**Computed surface energy, work function and mean nearest-neighbour distance of films with (111) faces**

For 14 films with (111) faces, the surface energy, work function and mean nearest-neighbour distance given here were computed with r2SCAN, using the unnamed plane-wave code.

```
crystal       crystal structure    film  surface energy (J/m²)  work function (eV)  mean nearest-neighbour distance (Å)
Sc6In2O(111)              Fm-3m  20.5 Å                  1.304                 3.9                                 2.43
TaCo3(111)           Cu3Au type   6.2 Å                  3.093                 5.0                                 2.49
Mo(111)                     bcc   9.9 Å                  3.227                 4.0                                 2.58
TiPt3(111)           Cu3Au type   9.0 Å                  1.875                 5.3                                 2.63
TiGa3(111)           Cu3Au type   4.5 Å                  0.933                 4.3                                 2.68
VPt3(111)            Cu3Au type  13.6 Å                  1.923                 5.2                                 2.69
Ti3Ag(111)           Cu3Au type   4.7 Å                  1.839                 4.1                                 2.75
LiAl3(111)           Cu3Au type  14.0 Å                  0.834                 3.9                                 2.79
LaPd3(111)           Cu3Au type   4.9 Å                  1.120                 3.3                                 2.83
CeAl3(111)           Cu3Au type   9.9 Å                  1.205                 3.4                                 2.88
ThTl3(111)           Cu3Au type   5.5 Å                  0.810                 3.5                                 3.12
YPb3(111)            Cu3Au type   8.5 Å                  0.399                 3.8                                 3.29
Th3Y(111)            Cu3Au type   5.7 Å                  1.008                 3.5                                 3.40
Ac3La(111)           Cu3Au type  15.7 Å                  0.626                 3.0                                 3.80
```

Sorting the table by work function shows the mean nearest-neighbour distance changing in the opposite direction in most cases, if not in all. Among the crystals that break the pattern are VPt3(111) and Sc6In2O(111), where a larger work function for VPt3(111) (5.2 eV against 3.9 eV) goes with a larger mean nearest-neighbour distance (2.69 Å against 2.43 Å). Taking only the 3 crystals that contain titanium, the work function averages 4.6 eV, whereas the others average 3.9 eV.